**Calculated refractive index and band gap of crystals that contain bromine**

Below are refractive index and band gap for 7 crystals that contain bromine, as obtained from calculations with PBE in Quantum ESPRESSO. Relaxation of the structures had been done separately with PBEsol.

| crystal | long-wavelength refractive index | band gap (eV) |
|---|---|---|
| Cs2BrCl (Heusler) | 1.736 | 5.008 |
| K4Br3Cl (Im-3m) | 1.688 | 4.324 |
| PbBr2 (rutile) | 2.247 | 2.494 |
| Cs2IBr (Heusler) | 1.806 | 4.293 |
| K4IBr2Cl (I4/mmm) | 1.717 | 3.983 |
| Tl3IBr2 (P-6m2) | 2.329 | 1.733 |
| Cs2BrF (Heusler) | 1.682 | 4.967 |

Crystals with a higher refractive index tend to have a smaller band gap. The tendency does not hold for Cs2BrCl compared with K4Br3Cl. With refractive index values of 1.736 and 1.688, their band gaps are 5.008 eV and 4.324 eV, so the band gap of Cs2BrCl is larger.